In the table below are the formation energy and mean nearest-neighbour distance of 10 crystals that contain arsenic. These values were not taken from elsewhere but calculated by us with PBE+D3 in SIESTA.

| crystal | structure | formation energy (eV/atom) | mean nearest-neighbour distance (Å) |
|---|---|---|---|
| In2AsP | R3m | -0.253 | 2.60 |
| AlGaSbAs | P3m1 | -0.272 | 2.54 |
| Ga3SbAsP | Imm2 | -0.278 | 2.49 |
| Al2BAsP2 | I-4m2 | -0.295 | 2.25 |
| Ga5SbAs4 | Cm | -0.316 | 2.50 |
| Ga3In2As5 | C2 | -0.324 | 2.53 |
| AlGa2InAs4 | P3m1 | -0.343 | 2.51 |
| GaAs | wurtzite | -0.365 | 2.48 |
| Ga5As3P2 | R3m | -0.390 | 2.42 |
| CaSbAsO6 | P312 | -1.703 | 1.97 |

Of all the entries, In2AsP shows the highest formation energy, namely -0.253 eV/atom, and CaSbAsO6 the lowest, namely -1.703 eV/atom. As the mean nearest-neighbour distance becomes larger, the formation energy generally becomes higher as well, though a few crystals may depart from this pattern. Against this trend, Ga3In2As5 combines a larger mean nearest-neighbour distance than Ga3SbAsP (2.53 Å versus 2.49 Å) with a formation energy that is lower (-0.324 eV/atom versus -0.278 eV/atom).